Films with (11-20) faces: ionisation energy, minimum direct gap and surface energy

Each row of the table is one of 9 films with (11-20) faces, and the columns give the ionisation energy, minimum direct gap and surface energy. All values come from calculations with PBE, run in CP2K.

```
crystal            crystal structure    film  ionisation energy (eV)  minimum direct gap (eV)  surface energy (J/m²)
K2Sn2SbAs(11-20)                P3m1   4.3 Å                     3.2                     0.71                    0.3
Ge2SnTe2Se(11-20)               P3m1   6.3 Å                     5.0                     0.86                    0.3
Sc2SeC(11-20)                   P3m1   3.8 Å                     4.8                     1.14                    0.2
ZnSiN2(11-20)                    R3m   9.3 Å                     5.4                     1.15                    0.9
Cs2PdC2(11-20)                 P-3m1   5.7 Å                     1.5                     1.33                    0.1
AlB2AsP2(11-20)                 P3m1   3.5 Å                     5.7                     1.46                    0.6
TlBiS2(11-20)                   R-3m   4.2 Å                     5.0                     2.11                    0.2
GaAlP2(11-20)                    R3m   3.9 Å                     5.9                     2.19                    0.6
BaCO3(11-20)                     R3m  10.8 Å                     5.1                     4.00                    0.5
```

GaAlP2(11-20) has the highest ionisation energy in this set, 5.9 eV, while Cs2PdC2(11-20) has the lowest, 1.5 eV. There is a tendency, with some exceptions, for the ionisation energy to be higher in crystals where the surface energy is higher. Compare K2Sn2SbAs(11-20) with TlBiS2(11-20). Although K2Sn2SbAs(11-20) has the higher surface energy (0.3 J/m², against 0.2 J/m² for TlBiS2(11-20)), its ionisation energy of 3.2 eV is lower than the 5.0 eV of TlBiS2(11-20).